Crystals of space group P3m1 that contain tin and their calculated Young's modulus, mean nearest-neighbour distance, bulk modulus and density

Each of the 15 crystals of space group P3m1 that contain tin in the table was calculated with PET-OMat-S in UPET 0.3.1, and the rows give the resulting Young's modulus, mean nearest-neighbour distance, bulk modulus and density.

```
crystal       Young's modulus (GPa)  mean nearest-neighbour distance (Å)  bulk modulus (GPa)  density (g/cm³)
CoAuSn2                        84.8                                2.618               89.75             10.2
InNiAuSn                       77.7                                2.648               85.64             10.1
Pd3Pt2Ge2Sn3                   17.0                                2.640               80.94              9.7
CoCuPdSn                       35.2                                2.466               99.22              8.6
HgSnN2                         91.3                                2.133               97.50              8.5
TiCo6Si3Sn3                   194.3                                2.466              159.21              7.7
Fe6Si3Ge2Sn                   192.6                                2.418              147.48              6.7
GeSn2Te2Se                     40.7                                2.936               28.81              5.9
CdSnSb2                        33.3                                2.845               35.33              5.4
MgSnN2                        151.3                                2.067              111.29              4.9
Si2Ge3Sn3                      69.7                                2.559               48.92              4.8
Si3Sn2C                       103.2                                2.228               73.76              4.3
Si6Ge7Sn2C                     80.8                                2.366               67.07              4.3
Si7SnC8                       357.1                                1.906              190.05              3.8
Si12Sn3C                      112.1                                2.268               78.32              3.5
```

The Young's modulus and the mean nearest-neighbour distance move mostly in opposite directions: a higher Young's modulus usually goes with a smaller mean nearest-neighbour distance. The tendency does not hold for TiCo6Si3Sn3 compared with HgSnN2. With 194.3 GPa its Young's modulus is higher than the 91.3 GPa of HgSnN2, while its mean nearest-neighbour distance of 2.466 Å is larger than 2.133 Å. In the Young's modulus column, the top value is found for Si7SnC8 and the bottom value for Pd3Pt2Ge2Sn3, 357.1 GPa and 17.0 GPa respectively.